## Table of maximum shift of a host atom and defect formation energy for palladium vacancies

Each row gives the calculated maximum shift of a host atom and defect formation energy for one of 8 palladium vacancies. The calculations used PET-OMat-S, run in UPET 0.3.1.

| crystal | crystal structure | defect | max. shift of a host atom (Å) | defect formation energy (eV) |
|---|---|---|---|---|
| Cs2PdCl4 | P4/mmm | Pd vacancy, cell of 27 atoms | 0.466 | 3.3 |
| NiPdSi2 | P2_1/m | Pd vacancy, cell of 31 atoms | 0.279 | 2.1 |
| PdPtSi2 | P2_1/m | Pd vacancy, cell of 31 atoms | 0.252 | 1.7 |
| PdAs2 | Pa-3 | Pd vacancy, cell of 23 atoms | 0.119 | 2.3 |
| MnPd | CsCl type | Pd vacancy, cell of 31 atoms | 0.070 | 1.3 |
| NiPd | R-3m | Pd vacancy, cell of 31 atoms | 0.070 | 1.5 |
| Pd2Si | I4/mmm | Pd vacancy, +1.5% biaxial strain in the (001) plane, cell of 23 atoms | 0.040 | 0.9 |
| ScPd3 | Cu3Au type | Pd vacancy, cell of 31 atoms | 0.032 | 1.7 |

Where the defect formation energy is higher, the maximum shift of a host atom is mostly larger too. Compare the Pd vacancy in ScPd3 and the Pd vacancy in MnPd. The defect formation energy is higher for the Pd vacancy in ScPd3 (1.7 eV) than for the Pd vacancy in MnPd (1.3 eV), while the maximum shift of a host atom is smaller for the Pd vacancy in ScPd3 (0.032 Å) than for the Pd vacancy in MnPd (0.070 Å). The largest maximum shift of a host atom in the table belongs to the Pd vacancy in Cs2PdCl4 (0.466 Å), the smallest to the Pd vacancy in ScPd3 (0.032 Å).

Defect energies are given for neutral defects, with atoms exchanged with the pure elements.